Formation energy, band gap and mean nearest-neighbour distance of crystals of space group P4mm that contain bromine

The table holds 9 crystals of space group P4mm that contain bromine with their formation energy, band gap and mean nearest-neighbour distance, all calculated with PBE using Quantum ESPRESSO 7.5.

\begin{tabular}{lrrr}
\hline
crystal & formation energy (eV/atom) & band gap (eV) & mean nearest-neighbour distance (Å) \\
\hline
Cs2BrCl & -1.906 & 4.42 & 3.705 \\
Rb2BrCl & -1.856 & 4.04 & 3.536 \\
K2BrCl & -1.839 & 4.03 & 3.386 \\
CsTlBrF & -1.775 & 2.78 & 2.884 \\
CsTlHBr & -0.639 & 1.82 & 2.780 \\
Nb4PBr & -0.345 & 0.00 & 2.717 \\
Ta4PBr & -0.267 & 0.00 & 2.732 \\
Ta4AsBr & -0.196 & 0.00 & 2.795 \\
Ta4CBr & -0.044 & 0.00 & 2.511 \\
\hline
\end{tabular}

I see a tendency for the formation energy to be lower where the band gap is larger. Averaged over the 3 crystals that contain chlorine, the band gap is 4.16 eV. For the rest it is 0.77 eV.